# Calculated band gaps for crystals of three elements

We calculated the band gaps of 7 crystals of three elements with DD-r2SCANH, using the unnamed code. The table collects the results. The geometries come from an earlier relaxation with r2SCAN+D3(BJ), not from the method used for the values. Mean atomic mass is given for reference. It is determined by the formula, not computed.

```
crystal   structure  mean atomic mass (u)  band gap (eV)
Bi2TeSe2       C2/m                140.70          0.785
MoSeS         P-6m2                 68.99          0.955
GaInTe3      Cmc2_1                113.47          1.205
ZrTiS6           Pm                 41.43          1.601
SiTeS          Ima2                 62.58          2.348
GaInS3       Cmc2_1                 56.14          3.280
HfTiO6           Pm                 40.29          4.800
```

- Crystals with a larger band gap mostly have a lower mean atomic mass.
- Compare GaInTe3 and MoSeS. The band gap of GaInTe3 is larger, 1.205 eV against 0.955 eV, but its mean atomic mass is higher: 113.47 u against 68.99 u.
- The band gap ranges from 0.785 eV for Bi2TeSe2 up to 4.800 eV for HfTiO6.